Point defects in crystals that contain zinc compared by maximum gap near the Fermi level, distance to the site's neighbours and substitution energy

The table below lists the maximum gap near the Fermi level, distance to the site's neighbours and substitution energy of 14 point defects in crystals that contain zinc. I calculate all values with PBEsol in the unnamed plane-wave code.

```
crystal      crystal structure                                                                 defect  max. gap near the Fermi level (eV)  mean distance to neighbours (Å)  substitution energy (eV)
ZnMoO4                    P2/c                                             Hg-doped, cell of 24 atoms                                1.86                            2.275                     2.801
Zn3HgS4                     Pm      As-doped, +2% biaxial strain in the (010) plane, cell of 32 atoms                                0.87                            2.402                     2.397
Zn2CdHgS4                 P3m1                                             Mn-doped, cell of 32 atoms                                0.64                            2.391                     0.666
ZnS                        R3m                                             Se-doped, cell of 30 atoms                                1.30                            2.620                     3.433
ZnSnP2                   I-42d                                              S-doped, cell of 32 atoms                                0.57                            2.510                     0.119
ZnWO4                     P2/c                                              N-doped, cell of 24 atoms                                2.16                            1.862                     4.846
Cu2ZnSnSe4               I-42m                                             Au-doped, cell of 32 atoms                                0.22                            2.549                     0.719
Zn4BeTe2Se3               Imm2                                             Li-doped, cell of 30 atoms                                1.17                            2.562                    −0.301
ZnSe                  wurtzite                                             Ge-doped, cell of 36 atoms                                0.67                            2.660                     1.867
ZnO                zinc blende                                             Mn-doped, cell of 54 atoms                                0.33                            2.002                     0.502
Zn3CdSe4                 P-43m                                             In-doped, cell of 32 atoms                                0.84                            2.633                     1.135
ZnAg2SiO4                   Pc                                             Hg-doped, cell of 32 atoms                                0.31                            2.240                     2.754
MgZn3O4                     Cm  Mn-doped, −2.4% biaxial strain in the (11-20) plane, cell of 32 atoms                                0.34                            2.001                     0.602
MgZnCdO3                    Cm                                             Li-doped, cell of 36 atoms                                1.09                            1.999                     0.988
```

The distance to the site's neighbours tells you little about the substitution energy here. The two show no clear link in this table.

Each defect is neutral, and its energy is for atoms exchanged with the pure elements.